The following table gives the effective electron mass, minimum direct gap and effective hole mass for 11 crystals of four elements. These values come from optB88-vdW calculations carried out in SIESTA. The geometries entering these calculations had been relaxed with r2SCAN. Unlike the other columns, the mean atomic mass is derived from the formula rather than calculated.

| crystal | structure | electron mass (mₑ) | mean atomic mass (u) | minimum direct gap (eV) | hole mass (mₑ) |
|---|---|---|---|---|---|
| TiSi2GeO8 | P3 | 3.06 | 25.4 | 4.4 | 2.067 |
| SrTiAl2O6 | R32 | 1.46 | 28.5 | 1.9 | 1.323 |
| Si2GeSnO8 | P3 | 1.14 | 31.3 | 3.7 | 2.401 |
| ZrSi2GeO8 | P3 | 0.95 | 29.0 | 4.8 | 2.479 |
| Ba3ZrTi2O9 | P4/mmm | 0.65 | 49.5 | 2.0 | 1.256 |
| YScInN3 | C2/m | 0.39 | 48.5 | 1.1 | 0.496 |
| Y2Sc2InN5 | C2/m | 0.36 | 45.3 | 1.3 | 0.554 |
| Sr2HfPbO6 | Fm-3m | 0.33 | 65.7 | 2.5 | 1.295 |
| Ba2ZrSnO6 | P4/mmm | 0.30 | 58.1 | 2.4 | 1.253 |
| ZnAlGaS4 | I-4 | 0.26 | 41.5 | 3.1 | 0.540 |
| Zn3TeSeS | Imm2 | 0.11 | 72.5 | 1.2 | 0.247 |

The largest minimum direct gap in the set belongs to ZrSi2GeO8, at 4.8 eV, while YScInN3 has the smallest minimum direct gap, at 1.1 eV. The minimum direct gap mostly increases together with the effective hole mass. The trend does not hold for SrTiAl2O6 and ZnAlGaS4. Although the effective hole mass of SrTiAl2O6 is larger (1.323 mₑ compared with 0.540 mₑ), its minimum direct gap is smaller, at 1.9 eV against 3.1 eV.